# Volume per atom and density in crystals of four elements

For 9 crystals of four elements, volume per atom and density were calculated with SevenNet-0, using SevenNet 0.13.0. The results are collected below. Mean atomic masses are taken from the formulas, not from the calculations.

```
crystal            volume per atom (Å³)  mean atomic mass (u)  density (g/cm³)
LaY2NbO7 (Cmcm)                   14.02                    47             5.62
NaBiSeS (R3m)                     25.97                    86             5.48
Ba3SiGe2Sn3 (R32)                 32.77                   105             5.30
ZnCdSi2O6 (C2/c)                  11.83                    33             4.63
BaSrHf2O6 (R3m)                   14.53                    68             7.75
AlGa2SbAs2 (P3m1)                 25.54                    73             4.75
TiAl2CoNi2 (P3m1)                 12.24                    46             6.29
KLiTa2O6 (R32)                    12.39                    50             6.75
CaMgSnO4 (I4mm)                   13.53                    35             4.33
```

At 32.77 Å³, the volume per atom of Ba3SiGe2Sn3 is the largest in the table. At 11.83 Å³, that of ZnCdSi2O6 is the smallest. Crystals with larger volumes per atom mostly have higher mean atomic masses as well. Compare LaY2NbO7 and KLiTa2O6. With 14.02 Å³, the volume per atom of LaY2NbO7 is larger than the 12.39 Å³ of KLiTa2O6, yet its mean atomic mass, 47 u, is lower than 50 u.